The following table gives calculated values of the Debye temperature, bulk modulus and minimum direct gap for 6 crystals that contain oxygen. All calculations were carried out with RPBE in SIESTA.

```
crystal	elastic Debye temperature (K)	bulk modulus (GPa)	minimum direct gap (eV)
SiO2 (P3_221)	563	39.56	6.0
SiO2 (P3_121)	561	38.98	6.0
ZrO2 (I4_1/amd)	395	158.79	4.0
Ba2NbAlO6 (Fm-3m)	538	146.76	2.9
ScInO3 (R32)	487	147.18	2.8
WO3 (ReO3 type)	591	227.23	1.6
```

Where the bulk modulus was higher, the minimum direct gap was mostly smaller. One exception was ZrO2: its bulk modulus was higher than that of Ba2NbAlO6 (158.79 GPa against 146.76 GPa), yet its minimum direct gap, 4.0 eV, was larger than the 2.9 eV of Ba2NbAlO6.